For 9 crystals that contain zinc, the table gives the Debye temperature, longitudinal speed of sound and minimum optical phonon frequency. These values come from calculations with PET-OMat-S, carried out in UPET 0.3.1.

```
crystal      structure  elastic Debye temperature (K)  longitudinal speed of sound (km/s)  min. optical phonon at Γ (cm⁻¹)
Zn3Hg2Se3S2        R3m                          216.9                                3.69                             23.3
Zn2PbN2           P2/m                          304.6                                3.80                           -237.6
MgZnCd2Se4        Amm2                          216.6                                3.86                             38.2
Zn2Cd4Se3S3       P3m1                          220.3                                3.94                             24.8
Zn3HgSe2S2          Cm                          243.4                                4.01                             26.6
CaZnCd2O4         P3m1                          265.3                                4.81                             40.5
ZnCdW2O8            P2                          336.3                                4.84                             81.3
ZnBeTeS             Cm                          336.4                                4.86                             52.0
MgZn2CdS4         Amm2                          307.8                                5.05                             56.6
```

- As a rule, though not a strict one, the crystals with a higher minimum optical phonon frequency are also those with a higher longitudinal speed of sound.
- One exception is Zn3Hg2Se3S2 compared with Zn2PbN2. Although the minimum optical phonon frequency of Zn3Hg2Se3S2 is higher, at 23.3 cm⁻¹ against -237.6 cm⁻¹, its longitudinal speed of sound of 3.69 km/s is lower than the 3.80 km/s of Zn2PbN2.
- Of all the crystals listed, ZnCdW2O8 has the highest minimum optical phonon frequency (81.3 cm⁻¹) and Zn2PbN2 the lowest (-237.6 cm⁻¹).
- Averaged over the 5 crystals that contain cadmium, the minimum optical phonon frequency comes to 48.3 cm⁻¹. For the remaining crystals the mean is -33.9 cm⁻¹.

Any negative frequency listed below represents an imaginary one. So wherever such a value appears, the structure is not stable in the form considered.